The following table covers 9 crystals that contain tin. Their volume per atom and entropy at 298 K are not measured values but results of PET-OMAD-S calculations that I carried out with UPET.

| crystal | volume per atom (Å³) | entropy at 298 K (J/(K·mol of atoms)) |
|---|---|---|
| ScNi2Sn (Heusler) | 14.705 | 35 |
| LiMgRhSn (F-43m) | 15.919 | 30 |
| SnC (zinc blende) | 15.941 | 21 |
| Y3SnC (Pm-3m) | 22.559 | 33 |
| Mg4GeSn (P4/mmm) | 23.463 | 33 |
| SiSn (P-6m2) | 26.885 | 33 |
| Cd3SnTe4 (P4/mmm) | 27.858 | 51 |
| CaSn (Cmcm) | 29.296 | 41 |
| ZnSnSb2 (I-42d) | 30.946 | 43 |

At 51 J/(K·mol of atoms), the entropy at 298 K of Cd3SnTe4 is the highest in the set. The lowest entropy at 298 K belongs to SnC, with 21 J/(K·mol of atoms). Crystals with a higher entropy at 298 K mostly have a larger volume per atom as well. The tendency does not hold for ScNi2Sn and SnC. The entropy at 298 K is 35 J/(K·mol of atoms) for ScNi2Sn and 21 J/(K·mol of atoms) for SnC, so it is higher for ScNi2Sn, whereas the volume per atom of ScNi2Sn (14.705 Å³) is smaller than that of SnC (15.941 Å³).